Results for crystals that contain titanium: formation energy and net spin moment per atom

This table holds formation energy and net spin moment per atom of 11 crystals that contain titanium, all worked out by calculation in VASP 6.6.1 with PBE.

```
crystal      structure  formation energy (eV/atom)  net moment per atom (μB)
Hf3Ti6Fe4As   P6_3/mmc                      −0.305                     0.148
Ti13Al9Co8         R3m                      −0.517                     0.079
Ti2Nb3VN6           Cm                      −1.254                     0.030
YTiAl2O6         I-42m                      −2.943                     0.100
TiNbAl2Co4      P4/mmm                      −0.532                     0.375
TiMn2Ir5C2      P4/mbm                       0.179                     0.000
HfTi4Cr2N7         R3m                      −1.340                     0.325
TiNiP             Pnma                      −1.076                     0.000
Ti3Co2Si3     P6_3/mcm                      −0.655                     0.000
Ti3Co2Rh3         Pbam                      −0.582                     0.000
Ti2TaCo8W         P3m1                      −0.195                     0.344
```

In this set, the formation energy does not follow the net spin moment per atom in any clear way. These calculations say nothing about whether each crystal can be made. Some have only ever existed on paper.